# Crystals of space group I4/mcm compared by heat capacity at 300 K, linear thermal expansion coefficient at 300 K and maximum zone-centre phonon frequency without LO shift

Below are the heat capacity at 300 K, linear thermal expansion coefficient at 300 K and maximum zone-centre phonon frequency without LO shift of 12 crystals of space group I4/mcm. Each value comes from a PET-OMAD-S calculation carried out in UPET.

```
crystal,isobaric heat capacity at 300 K (J/(K·mol of atoms)),linear thermal expansion at 300 K (×10⁻⁶/K),"max. phonon at Γ, no LO shift (cm⁻¹)"
KHF2,18.74,43.90,1629.6
Mn2B,19.70,7.80,620.2
KAuF4,22.15,29.20,577.1
Ni2B,21.00,10.11,493.5
Ta2Si,22.95,7.87,409.4
Hf2Si,23.53,9.88,329.9
Al2Cu,23.81,18.21,318.1
Ti2Fe,23.65,9.56,289.8
KInSe2,25.37,35.91,227.6
Hf2Ge,24.42,10.84,226.9
KInTe2,24.84,20.79,183.2
InTlTe2,25.57,29.47,182.5
```

The heat capacity at 300 K ranges from 18.74 J/(K·mol of atoms) for KHF2 up to 25.57 J/(K·mol of atoms) for InTlTe2. On the whole, the heat capacity at 300 K is lower where the maximum zone-centre phonon frequency without LO shift is higher, although the rule is not strict.

One exception is KAuF4, which has a higher maximum zone-centre phonon frequency without LO shift than Ni2B (577.1 cm⁻¹ against 493.5 cm⁻¹) but a higher heat capacity at 300 K (22.15 J/(K·mol of atoms) against 21.00 J/(K·mol of atoms)). Averaged over the 3 crystals that contain indium, the heat capacity at 300 K comes to 25.26 J/(K·mol of atoms). For the remaining crystals the mean is 22.22 J/(K·mol of atoms).